**Formation energy and mean nearest-neighbour distance of crystals that contain gallium**

UPET 0.3.1 was used to calculate the formation energy and mean nearest-neighbour distance of 12 crystals that contain gallium with PET-OMAD-S, and the results were entered in the table.

```
crystal	formation energy (eV/atom)	mean nearest-neighbour distance (Å)
Hf2Ga (I4/mcm)	-0.446	2.759
Ga9Pb (C2)	0.041	2.687
MgGa2As2 (Cmmm)	0.105	2.647
GaAlAs2 (R-3m)	-0.126	2.631
Ga3InBi3P (R3m)	0.018	2.562
GaIn2As3 (I-4m2)	-0.219	2.555
Ga4Br7 (R-3m)	-0.746	2.551
Ta3V3GaGe (R3)	-0.215	2.530
AlGa3As2P2 (Pm)	-0.391	2.381
Al2GaAsP2 (P3m1)	-0.474	2.376
AlGaHgS4 (I-4)	-0.715	2.307
YScGa2N4 (Cm)	-0.995	2.103
```

Of the crystals listed, MgGa2As2 had the highest formation energy, 0.105 eV/atom, and YScGa2N4 had the lowest formation energy, -0.995 eV/atom. A larger mean nearest-neighbour distance mostly went together with a higher formation energy. The tendency did not hold for Hf2Ga and Ga3InBi3P. With a larger mean nearest-neighbour distance (2.759 Å against 2.562 Å), Hf2Ga nevertheless had the lower formation energy of the two (-0.446 eV/atom against 0.018 eV/atom).